# The minimum direct gaps of crystals that contain indium

With SCAN in VASP, the minimum direct gaps were calculated for 10 crystals that contain indium. The results are listed in the table. For the structures, an earlier relaxation with PBEsol was used. No calculation gives the mean atomic mass. It is read from the formula.

```
crystal           mean atomic mass (u)  minimum direct gap (eV)
AlIn5As6 (Cm)                    87.55                      0.3
Sc3InN4 (C2/m)                   38.21                      1.8
Al2Ga3InN6 (Cm)                  38.50                      2.1
Sc3InN4 (I4/mmm)                 38.21                      1.1
YIn2N3 (Immm)                    60.09                      1.0
InAlN2 (R3m)                     42.45                      1.2
Al2GaInN4 (Cm)                   36.82                      2.3
GaIn2P3 (P3m1)                   65.38                      0.9
GaIn3P4 (P3m1)                   67.26                      0.8
ScInO3 (R3c)                     41.55                      3.4
```

At the top of the range in minimum direct gap stands ScInO3, with 3.4 eV. At the bottom stands AlIn5As6, with 0.3 eV. The minimum direct gap and the mean atomic mass tend to move in opposite directions. A larger minimum direct gap is mostly found with a lower mean atomic mass. Against this tendency, the mean atomic mass of ScInO3 (41.55 u) is higher than that of Sc3InN4 (C2/m) (38.21 u), although ScInO3 has a larger minimum direct gap (3.4 eV against 1.8 eV). Of these crystals, 3 contain scandium. Their mean minimum direct gap is 2.1 eV. For the others, it is 1.2 eV.